# Films with (100) faces that contain molybdenum: density of states near the Fermi level, work function and surface energy

Calculations with PBEsol in CP2K 2026.2 gave the density of states near the Fermi level, work function and surface energy listed here for 7 films with (100) faces that contain molybdenum.

| crystal | crystal structure | film | DOS within 0.2 eV of the Fermi level (states/eV per atom) | work function (eV) | surface energy (J/m²) |
|---|---|---|---|---|---|
| WMo3C4(100) | Imm2 | 5.8 Å | 0.551 | 4.503 | 3.9 |
| TaMo(100) | Cmmm | 11.2 Å | 1.138 | 3.863 | 3.6 |
| VCo2MoSi2(100) | Pmn2_1 | 5.3 Å | 1.198 | 4.982 | 3.3 |
| TiMo(100) | Cmmm | 4.7 Å | 1.284 | 3.580 | 2.7 |
| WMoSi4(100) | Cmmm | 6.8 Å | 0.618 | 4.415 | 2.5 |
| NbWMoSi6(100) | Fmm2 | 9.1 Å | 0.553 | 4.338 | 2.4 |
| WMoN2(100) | Pmm2 | 7.1 Å | 0.627 | 4.632 | 2.3 |

At 4.982 eV, the work function of VCo2MoSi2(100) is the largest in the table. The smallest is that of TiMo(100), at 3.580 eV. The density of states near the Fermi level and the work function show no clear relation in this table. Splitting the table gives a mean work function of 4.578 eV for the 3 crystals that contain silicon and 4.144 eV for all others.